### Point defects in crystals that contain magnesium: maximum atomic spin moment and maximum gap near the Fermi level

For 9 point defects in crystals that contain magnesium, the maximum atomic spin moment and maximum gap near the Fermi level were calculated with B3LYP in VASP, and the results are collected in the table. All structures used here had previously been relaxed with PBEsol.

```
crystal     crystal structure                                           defect  max. spin moment of an atom (μB)  max. gap near the Fermi level (eV)
MgMn3Te4                P-4m2                     Mg vacancy, cell of 31 atoms                             4.299                               1.998
LiMgN                    Pnma                     Mg vacancy, cell of 23 atoms                             0.346                               2.762
CaMg4O5                  R-3m                                          6.67% P                             0.339                               3.187
CaMgAsI                  Pmm2                       Ge-doped, cell of 32 atoms                             0.298                               1.784
Mg3ZnO4                  Cmmm  16.7% Sb, −1% biaxial strain in the (001) plane                             0.224                               0.349
Mg2AsI                   P3m1                      I vacancy, cell of 35 atoms                             0.061                               1.127
MgCdSeS                  P3m1                       Sb-doped, cell of 36 atoms                             0.029                               1.769
MgZnHg3Te5               Imm2       Hg vacancy (site 1 of 3), cell of 29 atoms                             0.000                               0.708
Li4Mg2SiSn               Cmm2                     Si vacancy, cell of 31 atoms                             0.000                               0.398
```

The largest maximum gap near the Fermi level in the table belongs to CaMg4O5 with 6.67% P (3.187 eV), the smallest to Mg3ZnO4 with 16.7% Sb (0.349 eV). On the whole, the maximum atomic spin moment and the maximum gap near the Fermi level rise together: where the maximum atomic spin moment is larger, the maximum gap near the Fermi level is mostly larger too. The Mg vacancy in MgMn3Te4 and CaMg4O5 with 6.67% P go against this tendency. The maximum atomic spin moment of the Mg vacancy in MgMn3Te4 is larger (4.299 μB against 0.339 μB), while its maximum gap near the Fermi level is smaller: 1.998 eV against 3.187 eV.